**Calculated density and volume per atom for crystals of space group I4/mmm**

The following table gives density and volume per atom for 11 crystals of space group I4/mmm, as calculated by MACE 0.3.16 at the MACE-MPA-0 level. The mean atomic mass listed for each crystal follows directly from its formula.

```
crystal	density (g/cm³)	volume per atom (Å³)	mean atomic mass (u)
LaCo2Ge2	7.743	17.2	80
Ba2Tl2CuO6	7.611	16.7	77
Ba3SeO2	5.147	28.1	87
Fe2O3	3.506	15.1	32
ScCu3	6.837	14.3	59
Ag3Pt4	15.848	16.5	158
Sc5In2N7	5.488	11.9	39
TaSi2	9.011	14.6	79
Gd2TeO2	7.876	20.0	95
CaCo2Ge2	6.160	16.3	61
Sc2InN3	5.680	12.0	41
```

The data show a general tendency for mean atomic mass to increase as volume per atom increases. LaCo2Ge2 and Ag3Pt4 do not follow this tendency. The volume per atom of LaCo2Ge2 is larger (17.2 Å³ vs. 16.5 Å³), yet its mean atomic mass is lower than that of Ag3Pt4 (80 u vs. 158 u). For Ba2Tl2CuO6 and Ag3Pt4, volume per atom is nearly the same, 16.7 Å³ and 16.5 Å³. Mean atomic mass, at 77 u and 158 u, is clearly different.